## Crystals that contain aluminium, density of states near the Fermi level and Fermi velocity

Calculated values of the density of states near the Fermi level and Fermi velocity follow for 16 crystals that contain aluminium. The method is LDA (VWN), and the program is FLEUR MaX-R8.1. The crystal structures had been relaxed with PBEsol beforehand. The column of mean atomic mass is derived from the formula and is not a result of the calculations.

\begin{tabular}{lrrr}
\hline
crystal & DOS within 0.2 eV of the Fermi level (states/eV per atom) & mean atomic mass (u) & mean Fermi velocity (×10⁵ m/s) \\
\hline
ScAl3 (Cu3Au type) & 0.330 & 31 & 7.111 \\
TiAl3 (I4/mmm) & 0.442 & 32 & 4.533 \\
Li2AlAg (F-43m) & 0.323 & 37 & 9.931 \\
Al2CoNi (Cm) & 0.510 & 43 & 3.382 \\
TiAlCoCu (P4mm) & 0.716 & 49 & 2.966 \\
Al2NiRu (Heusler) & 0.404 & 53 & 4.526 \\
AlCu3 (Fm-3m) & 0.263 & 54 & 11.941 \\
Li2AlPt (F-43m) & 0.339 & 59 & 8.639 \\
TiAlCoRh (P4mm) & 0.630 & 59 & 2.667 \\
AlRh (CsCl type) & 0.273 & 65 & 5.667 \\
AlCuAg (P3m1) & 0.295 & 66 & 9.310 \\
AlAg (Fd-3m) & 0.452 & 67 & 9.190 \\
NbAlCoRu (P4mm) & 0.711 & 70 & 2.938 \\
ScAlPd2 (Heusler) & 0.474 & 71 & 6.344 \\
TiAlCoPt (P4mm) & 0.871 & 82 & 2.800 \\
AlCuPt (P3m1) & 0.439 & 95 & 7.038 \\
\hline
\end{tabular}

In most cases, a crystal whose Fermi velocity is higher has a lower density of states near the Fermi level. Compare AlAg with AlRh: the Fermi velocity is 9.190 ×10⁵ m/s and 5.667 ×10⁵ m/s, so AlAg has the higher Fermi velocity. The density of states near the Fermi level of AlAg (0.452 states/eV per atom) is nevertheless higher than that of AlRh (0.273 states/eV per atom). ScAlPd2 and Al2NiRu deviate too: the higher Fermi velocity belongs to ScAlPd2 (6.344 ×10⁵ m/s, against 4.526 ×10⁵ m/s for Al2NiRu), but so does the higher density of states near the Fermi level (0.474 states/eV per atom, against 0.404 states/eV per atom). The Fermi velocity ranges from 2.667 ×10⁵ m/s for TiAlCoRh to 11.941 ×10⁵ m/s for AlCu3.